PET-OMat-S calculations in UPET 0.3.1 supplied the elastic constant C44, elastic constant C11, bulk modulus and Debye temperature of the 12 crystals of space group P6_3/mmc in the following table.

\begin{tabular}{lrrrr}
\hline
crystal & C44 (GPa) & C11 (GPa) & bulk modulus (GPa) & elastic Debye temperature (K) \\
\hline
TaMoN2 & 258.6 & 628.2 & 356.30 & 672.57 \\
HfNb4C3 & 44.2 & 333.9 & 197.58 & 393.89 \\
CrNiGe & 64.5 & 306.9 & 113.90 & 416.97 \\
Hf2AlN & 106.1 & 277.2 & 151.25 & 402.63 \\
GdCrGe3 & 40.0 & 178.2 & 98.92 & 303.28 \\
Mg2PtSn & 32.6 & 154.4 & 86.10 & 261.56 \\
MgVP2 & 57.7 & 134.2 & 97.04 & 449.15 \\
Pt2Sn3 & 26.5 & 132.3 & 102.76 & 184.66 \\
GdAgPb & 33.3 & 113.9 & 56.36 & 190.10 \\
Mg3Sn & 11.4 & 64.1 & 41.57 & 237.65 \\
CaMg2 & 11.5 & 51.3 & 29.45 & 306.36 \\
CsNiCl3 & 2.7 & 26.7 & 15.99 & 148.01 \\
\hline
\end{tabular}

Sorting the table by elastic constant C11 shows the bulk modulus increasing for the most part. The tendency fails for Mg2PtSn relative to Pt2Sn3: the elastic constant C11 is higher for Mg2PtSn (154.4 GPa, as against 132.3 GPa), whereas the bulk modulus is lower (86.10 GPa, as against 102.76 GPa).